### Calculated work function, mean nearest-neighbour distance and density of states near the Fermi level for sheets that contain sulfur

What follows is a table of 14 sheets that contain sulfur with their work function, mean nearest-neighbour distance and density of states near the Fermi level. None of the values is measured. All were calculated at the LDA level using VASP 6.6.1.

```
crystal            form  work function (eV)  mean nearest-neighbour distance (Å)  DOS within 0.2 eV of the Fermi level (states/eV per atom)
ReSeS      single layer                4.50                                2.427                                                      0.503
FeS        single layer                5.05                                2.133                                                      0.481
TaS2           4 layers                5.35                                2.448                                                      0.466
TaSnSe2S2  single layer                5.44                                2.503                                                      0.408
MoSnSe2S2  single layer                5.55                                2.470                                                      0.587
CoSBr      single layer                5.71                                2.244                                                      0.317
VS2            2 layers                5.76                                2.307                                                      0.644
MnS2       single layer                5.84                                2.266                                                      0.570
HfSnSe2S2  single layer                6.02                                2.564                                                      0.197
TiSnSeS3   single layer                6.14                                2.457                                                      0.191
Ta3NbS8    single layer                6.21                                2.445                                                      0.714
NbVS4      single layer                6.23                                2.352                                                      0.879
TiMoS4     single layer                6.32                                2.378                                                      0.548
TiSnS4     single layer                6.38                                2.441                                                      0.163
```

The largest work function in the table belongs to TiSnS4, at 6.38 eV, and the smallest to ReSeS, at 4.50 eV. Knowing the work function of a crystal in this table tells us little about its mean nearest-neighbour distance. Among the crystals, 3 contain titanium. Their mean work function is 6.28 eV, whereas that of the others is 5.61 eV.